Using VASP with TPSS, I calculated the electron affinity and band gap of 13 films with (001) faces, as listed below. The geometries came from an earlier relaxation with PBEsol.

\begin{tabular}{lrrrr}
\hline
crystal & crystal structure & film & electron affinity (eV) & band gap (eV) \\
\hline
HfO2(001) & P2\_1/c & 7.8 Å & 2.66 & 4.53 \\
HfTiO4(001) & – & 7 Å, O at the surface & 4.00 & 3.19 \\
TaInO4(001) & P2/c & 10.3 Å & 3.76 & 2.96 \\
TiO2(001) & Pnma & 9.0 Å & 3.84 & 2.76 \\
Sr2TiO4(001) & I4/mmm & 18.8 Å & 1.87 & 2.12 \\
TiGeO4(001) & P2\_1/c & 7.4 Å & 4.57 & 2.05 \\
BaSe(001) & rock salt & 13.1 Å & 2.29 & 1.91 \\
Ti2SeO3(001) & – & 9 Å, Se at the surface & 5.00 & 1.74 \\
BiS2(001) & C2/m & 4.4 Å & 3.90 & 1.66 \\
PbS(001) & rock salt & 17.7 Å & 3.33 & 1.01 \\
PbTe(001) & rock salt & 16.1 Å & 3.62 & 0.89 \\
Si(001) & C2/m & 14.1 Å, H-capped & 4.00 & 0.85 \\
LuN(001) & rock salt & 7.0 Å & 2.83 & 0.33 \\
\hline
\end{tabular}

The band gap did not follow the electron affinity in any clear way here. In terms of band gap, HfO2(001) was at the top with 4.53 eV and LuN(001) at the bottom with 0.33 eV.